Computed values of density, lattice parameter a and density of states near the Fermi level for crystals of the CdI2 type

The table below lists the density, lattice parameter a and density of states near the Fermi level of 6 crystals of the CdI2 type, all of which were calculated with TPSS in VASP 6.6.1.

\begin{tabular}{lrrr}
\hline
crystal & density (g/cm³) & a (Å) & DOS within 0.2 eV of the Fermi level (states/eV per atom) \\
\hline
CaSi2 & 2.48 & 3.887 & 0.2 \\
Ta2C & 14.95 & 3.112 & 0.2 \\
Nb2C & 7.69 & 3.143 & 0.4 \\
V2C & 5.86 & 2.877 & 0.5 \\
PdTe2 & 8.02 & 4.070 & 0.5 \\
BaSi2 & 4.26 & 4.057 & 0.3 \\
\hline
\end{tabular}

For these crystals, the lattice parameter a and the density vary without any clear connection to each other. For the series V2C 2.877 Å, Nb2C 3.143 Å, Ta2C 3.112 Å, in which a single element moves down its group, the lattice parameter a changes irregularly rather than rising or falling throughout.